**Table of effective electron mass, lattice parameter a and band gap for crystals of space group I-4m2**

Calculated values of the effective electron mass, lattice parameter a and band gap for 9 crystals of space group I-4m2 are collected in the table. The calculations used GFN1-xTB in tblite. Mean atomic masses come straight from the formula, not from the calculations.

```
crystal  electron mass (mₑ)  mean atomic mass (u)  a (Å)  band gap (eV)
Si4GeC5                 0.4                 24.50   3.19          2.026
Si6GeC7                 0.4                 23.23   3.18          2.000
B3AsP2                  0.4                 28.22   3.27          1.749
Si4SnC5                 0.4                 29.11   3.19          1.824
Si9Sn                   0.5                 37.15   4.00          0.333
B3AsN2                  1.1                 22.56   2.87          3.182
B3PN2                   1.3                 15.24   2.80          3.237
B7P2N5                  1.7                 14.83   2.77          2.611
TiSi4C5                 5.5                 22.03   3.17          0.728
```

In most cases, a crystal with a larger effective electron mass has a lower mean atomic mass. Si9Sn goes against this tendency. Its effective electron mass is larger than that of Si4GeC5 (0.5 mₑ against 0.4 mₑ), yet its mean atomic mass, 37.15 u, is higher than the 24.50 u of Si4GeC5.